### Longitudinal speed of sound, Debye temperature and Poisson's ratio of crystals of three elements

For 8 crystals of three elements, we calculated the longitudinal speed of sound, Debye temperature and Poisson's ratio with PBE+D3, running SIESTA 5.4.2. Here is what came out. The mean atomic mass is given by the formula of each crystal and is not an output of the calculations.

```
crystal,structure,mean atomic mass (u),longitudinal speed of sound (km/s),elastic Debye temperature (K),Poisson's ratio
Ga3SbAs2,I-4m2,80.1,4.5,294,0.243
B2PN,Cm,16.7,10.9,964,0.254
ZnHg2Te3,Imm2,141.6,3.0,148,0.356
HgCdTe2,P-4m2,142.1,3.2,150,0.371
Al3As2P,Imm2,43.6,6.4,427,0.262
AlInAs2,P-4m2,72.9,4.8,295,0.280
AlIn2N3,I-4m2,49.8,6.2,449,0.308
GaInP2,P-4m2,61.6,5.3,344,0.265
```

The Debye temperature ranges from 148 K for ZnHg2Te3 up to 964 K for B2PN. Where the longitudinal speed of sound is higher, the Debye temperature is usually higher too.

Compare Al3As2P with AlIn2N3. The longitudinal speed of sound is higher for Al3As2P (6.4 km/s against 6.2 km/s), but the Debye temperature of Al3As2P is lower (427 K against 449 K). The 3 crystals that contain phosphorus have a mean Debye temperature of 578 K, compared with 267 K for the rest.